**Computed formation energy, minimum optical phonon frequency and mean nearest-neighbour distance for crystals that contain chlorine**

The values in this table come from PET-MAD-S 1.6 calculations in UPET and cover the formation energy, minimum optical phonon frequency and mean nearest-neighbour distance of 12 crystals that contain chlorine. We take the mean atomic mass from the formula, not from the calculations.

| crystal | mean atomic mass (u) | formation energy (eV/atom) | min. optical phonon at Γ (cm⁻¹) | mean nearest-neighbour distance (Å) |
|---|---|---|---|---|
| Li4Br3Cl (Pm-3m) | 37.87 | -1.8887 | -87.4 | 2.693 |
| MgZnCl4 (I4_1/amd) | 38.58 | -1.3355 | -199.7 | 2.708 |
| KAl2TlCl8 (Cmmm) | 48.42 | -1.6840 | -66.9 | 2.511 |
| SrCaPCl (P4/mmm) | 48.53 | -1.8503 | 72.5 | 2.869 |
| K2SnPbCl6 (P4/mmm) | 61.68 | -1.5929 | -64.3 | 3.001 |
| Y2Br3Cl3 (Pm) | 65.48 | -2.4495 | 50.0 | 2.786 |
| CsRbCl2 (P4/mmm) | 72.32 | -2.2379 | 46.3 | 3.473 |
| CsAgClF (P4/mmm) | 73.81 | -1.4675 | -147.9 | 2.611 |
| La2Br3Cl3 (P-6) | 77.99 | -2.6300 | 77.9 | 3.020 |
| Cs2AuSbCl6 (P4/mmm) | 79.72 | -1.3747 | -54.0 | 2.815 |
| In2BrCl (P4/mmm) | 86.25 | -0.8685 | -38.3 | 3.348 |
| Cs4Br3Cl (Cmmm) | 100.85 | -2.1655 | 37.8 | 3.672 |

- Of all entries, La2Br3Cl3 reaches the highest minimum optical phonon frequency (77.9 cm⁻¹), while MgZnCl4 shows the lowest (-199.7 cm⁻¹).
- Ranking the crystals by minimum optical phonon frequency and by formation energy gives broadly opposite orders, with a higher minimum optical phonon frequency usually meaning a lower formation energy.
- The tendency does not hold between In2BrCl and Li4Br3Cl: the minimum optical phonon frequency is -38.3 cm⁻¹ for In2BrCl and -87.4 cm⁻¹ for Li4Br3Cl, but the formation energy is -0.8685 eV/atom for In2BrCl and -1.8887 eV/atom for Li4Br3Cl, so In2BrCl has the higher formation energy.

Negative entries in the phonon table represent imaginary frequencies. Any such mode indicates that the structure, as given, is not stable.